Table of calculated band gap and density: crystals that contain sulfur

We calculate the band gap and density of 7 crystals that contain sulfur with r2SCAN+rVV10, using VASP 6.6.1, and collect the values in the table below.

| crystal | band gap (eV) | density (g/cm³) |
|---|---|---|
| Cr2SI2O (Pmm2) | 0.58 | 4.842 |
| Nb3Ag2TeS6 (Amm2) | 0.00 | 5.741 |
| HfSnSe2S2 (P3m1) | 0.93 | 5.941 |
| Sn6Te2Se3S (C2/m) | 0.00 | 6.125 |
| Hg4Se3S (P3m1) | 0.00 | 7.835 |
| Mg2SeS (P4/mmm) | 2.80 | 3.521 |
| ZrHfSe2S2 (Pm) | 0.92 | 5.674 |

Crystals with a higher density mostly have a smaller band gap. Counter to this tendency, the band gap of HfSnSe2S2 (0.93 eV) is larger than that of Cr2SI2O (0.58 eV), even though the density of HfSnSe2S2 is higher (5.941 g/cm³ vs 4.842 g/cm³).